The following table gives formation energy and volume per atom for 12 crystals that contain sulfur, as calculated by SIESTA at the LDA level.

| crystal | formation energy (eV/atom) | volume per atom (Å³) |
|---|---|---|
| SrGeS3 (cubic perovskite) | −1.019 | 21.49 |
| Al2CuGeS5 (P3m1) | −0.896 | 16.76 |
| HfPtSe3S (Pm) | −0.875 | 20.84 |
| Zn3SeS2 (Cm) | −0.772 | 20.00 |
| Pb2SeS (C2/c) | −0.672 | 26.73 |
| TaWSn2S8 (P3m1) | −0.665 | 19.15 |
| HgPbS2 (R-3m) | −0.453 | 22.34 |
| In4Te2SeS (P3m1) | −0.404 | 30.36 |
| Hg5SeS4 (I-4m2) | −0.328 | 25.51 |
| Hg5Se2S3 (R3m) | −0.297 | 26.21 |
| Hg2TeS (Pmmn) | −0.227 | 23.13 |
| Hg4TeSe2S (P3m1) | −0.208 | 28.76 |

A higher formation energy mostly goes with a larger volume per atom. TaWSn2S8 departs from the tendency relative to SrGeS3: formation energy −0.665 eV/atom against −1.019 eV/atom, volume per atom 19.15 Å³ against 21.49 Å³. Its volume per atom is thus smaller although its formation energy is higher. Another case: Hg2TeS has a higher formation energy than Pb2SeS (−0.227 eV/atom vs. −0.672 eV/atom), while the volume per atom of Hg2TeS (23.13 Å³) is smaller than that of Pb2SeS (26.73 Å³). Similar formation energy does not imply similar volume per atom: Pb2SeS has −0.672 eV/atom and 26.73 Å³, TaWSn2S8 has −0.665 eV/atom and 19.15 Å³.